## Maximum atomic spin moment, density of states near the Fermi level and change in volume per atom for a set of point defects in crystals that contain germanium

For 8 point defects in crystals that contain germanium, maximum atomic spin moment, density of states near the Fermi level and change in volume per atom were calculated with r2SCAN+rVV10 using the unnamed plane-wave code. The results are given below.

| crystal | crystal structure | defect | max. spin moment of an atom (μB) | DOS within 0.4 eV of the Fermi level (states/eV per atom) | change in volume (%) |
|---|---|---|---|---|---|
| Ge2Sb2Te5 | P-3m1 | Cr-doped, cell of 36 atoms | 3.6 | 0.2 | −1.5 |
| FeCo2Ge | Heusler | Sn-doped, cell of 32 atoms | 3.2 | 0.3 | 1.8 |
| NiPdGe | P4/nmm | 25% Fe | 2.2 | 0.3 | 1.4 |
| MnAlGe | P4/nmm | In-doped, cell of 24 atoms | 2.6 | 0.4 | 2.0 |
| MnGe2Te4 | R-3m | Fe-doped, cell of 28 atoms | 4.0 | 0.4 | −0.7 |
| FeGe2 | I4/mcm | Sb-doped, cell of 24 atoms | 2.0 | 0.4 | 3.1 |
| BaCo2Ge2 | I4/mmm | 25% Zn | 1.3 | 0.6 | 5.1 |
| Fe3Ge | Fm-3m | Al-doped, cell of 32 atoms | 2.7 | 0.8 | 0.2 |

Where the change in volume per atom is larger, the maximum atomic spin moment is usually smaller. The tendency does not hold for Sn-doped FeCo2Ge compared with NiPdGe with 25% Fe. With change in volume per atom values of 1.8 % and 1.4 %, their maximum atomic spin moments are 3.2 μB and 2.2 μB, so the maximum atomic spin moment of Sn-doped FeCo2Ge is larger.